Calculated change in volume per atom and distance to the site's neighbours of cadmium-doped crystals that contain selenium

The change in volume per atom and distance to the site's neighbours shown below were not measured but calculated, with r2SCAN+D3(BJ) in VASP, for 8 cadmium-doped crystals that contain selenium.

```json
[
  {"crystal": "BiSbTe2Se", "crystal structure": "Cm", "defect": "Cd-doped, cell of 30 atoms", "change in volume (%)": -1.5, "mean distance to neighbours (Å)": 3.043},
  {"crystal": "PtSe2", "crystal structure": "CdI2 type", "defect": "Cd-doped, cell of 27 atoms", "change in volume (%)": -1.2, "mean distance to neighbours (Å)": 2.727},
  {"crystal": "In2TeSe", "crystal structure": "P6_3mc", "defect": "Cd-doped, cell of 32 atoms", "change in volume (%)": -1.1, "mean distance to neighbours (Å)": 2.705},
  {"crystal": "InSe", "crystal structure": "R3m", "defect": "Cd-doped, cell of 28 atoms", "change in volume (%)": -1.0, "mean distance to neighbours (Å)": 2.686},
  {"crystal": "GaIn2SeS3", "crystal structure": "P3m1", "defect": "Cd-doped, cell of 28 atoms", "change in volume (%)": -0.9, "mean distance to neighbours (Å)": 2.702},
  {"crystal": "Al2TeSe", "crystal structure": "P3m1", "defect": "Cd-doped, cell of 32 atoms", "change in volume (%)": -0.5, "mean distance to neighbours (Å)": 2.650},
  {"crystal": "GaSe", "crystal structure": "P6_3/mmc", "defect": "Cd-doped, cell of 32 atoms", "change in volume (%)": 0.1, "mean distance to neighbours (Å)": 2.582},
  {"crystal": "ScAlSe3", "crystal structure": "P3m1", "defect": "Cd-doped, cell of 35 atoms", "change in volume (%)": 1.5, "mean distance to neighbours (Å)": 2.621}
]
```

As a rule of thumb for this table, a larger change in volume per atom mostly comes with a smaller distance to the site's neighbours, even if not every pair of crystals follows it. We should not expect the rule to hold for every pair. For Cd-doped GaIn2SeS3 and Cd-doped InSe, the change in volume per atom values are -0.9 % and -1.0 %, so Cd-doped GaIn2SeS3 has the larger one, but the distance to the site's neighbours values are 2.702 Å and 2.686 Å, and the distance to the site's neighbours of Cd-doped GaIn2SeS3 is larger.